Computed density, formation energy and volume per atom for a set of crystals that contain tin

For 13 crystals that contain tin, the density, formation energy and volume per atom were calculated with PET-OMAD-S, using UPET. The results are gathered in the table below. The column with the mean atomic mass is not calculated. Its values follow from the formula of each crystal.

\begin{tabular}{lrrrrr}
\hline
crystal & structure & density (g/cm³) & mean atomic mass (u) & formation energy (eV/atom) & volume per atom (Å³) \\
\hline
GeSn4Te5 & I4 & 6.558 & 118.55 & -0.250 & 30.02 \\
Si3Ge3SnC & P3m1 & 4.549 & 54.11 & 0.203 & 19.75 \\
MgSnPb4Se2S4 & Pm & 6.989 & 104.83 & -0.645 & 24.91 \\
CuAg5Sn2 & Pmm2 & 10.018 & 105.04 & -0.011 & 17.41 \\
Si2Sn & Imm2 & 3.979 & 58.29 & 0.114 & 24.33 \\
Sn2Pb6SeS7 & Imm2 & 7.245 & 111.50 & -0.521 & 25.55 \\
SrSnBi2 & I4/mmm & 8.631 & 156.07 & -0.451 & 30.03 \\
In2CuAu3SnBi2 & P3m1 & 10.979 & 157.86 & -0.047 & 23.88 \\
Cu5AuSn6 & P-3m1 & 8.973 & 102.25 & -0.092 & 18.92 \\
YNb6Sn6 & P6/mmm & 8.343 & 104.51 & -0.377 & 20.80 \\
CuSn & R-3m & 8.301 & 91.13 & 0.126 & 18.23 \\
Si6SnC3 & Cm & 3.908 & 32.33 & 0.401 & 13.73 \\
CaTl2Sn & P4/mmm & 8.880 & 141.89 & -0.343 & 26.53 \\
\hline
\end{tabular}

The volume per atom and the formation energy tend to move in opposite directions: where the volume per atom is larger, the formation energy is mostly lower. An exception is GeSn4Te5. Its volume per atom (30.02 Å³) is larger than that of MgSnPb4Se2S4 (24.91 Å³), while its formation energy (-0.250 eV/atom) is higher than that of MgSnPb4Se2S4 (-0.645 eV/atom).

The 3 crystals that contain silicon have a mean volume per atom of 19.27 Å³, while the others average 23.63 Å³. Among the crystals in the table, SrSnBi2 has the largest volume per atom (30.03 Å³), and Si6SnC3 has the smallest volume per atom (13.73 Å³).